This table gives 15 crystals that contain scandium with their volume per atom and transverse speed of sound, calculated in SevenNet 0.13.0 with SevenNet-l3i5. Mean atomic mass is taken from the formula alone.

\begin{tabular}{lrrr}
\hline
crystal & volume per atom (Å³) & mean atomic mass (u) & transverse speed of sound (km/s) \\
\hline
ScGaP2O8 (P-4) & 18.02 & 25 & 2.454 \\
Sc5Al2As7 (C2/m) & 20.15 & 57 & 2.659 \\
ScAlGaInS6 (R3) & 20.04 & 45 & 2.780 \\
KScSn2O6 (Amm2) & 13.74 & 42 & 3.103 \\
Sc2ZrSiO7 (Cm) & 13.52 & 29 & 3.194 \\
ScAlP2 (P4/mmm) & 17.64 & 33 & 3.227 \\
LaScBe2O5 (Cc) & 11.41 & 31 & 3.383 \\
ScInO3 (R3c) & 12.60 & 42 & 3.433 \\
ScInN2 (Pmm2) & 12.35 & 47 & 3.822 \\
Sc2ZnO4 (spinel) & 12.19 & 31 & 3.980 \\
MgSc4ZnO8 (F-43m) & 12.22 & 28 & 4.192 \\
YSc2AlN4 (P2/m) & 11.83 & 33 & 4.688 \\
YSc4GaN6 (P2/m) & 11.84 & 35 & 4.797 \\
ScAlO3 (R3) & 10.64 & 24 & 4.882 \\
Sc2AlN3 (P-3m1) & 10.45 & 26 & 4.980 \\
\hline
\end{tabular}

Volume per atom tends to be smaller where transverse speed of sound is higher. One exception: the transverse speed of sound of MgSc4ZnO8 is higher than that of LaScBe2O5, 4.192 km/s against 3.383 km/s, yet its volume per atom, 12.22 Å³, is larger than 11.41 Å³. The 4 crystals that contain nitrogen have a mean transverse speed of sound of 4.572 km/s, the rest 3.390 km/s.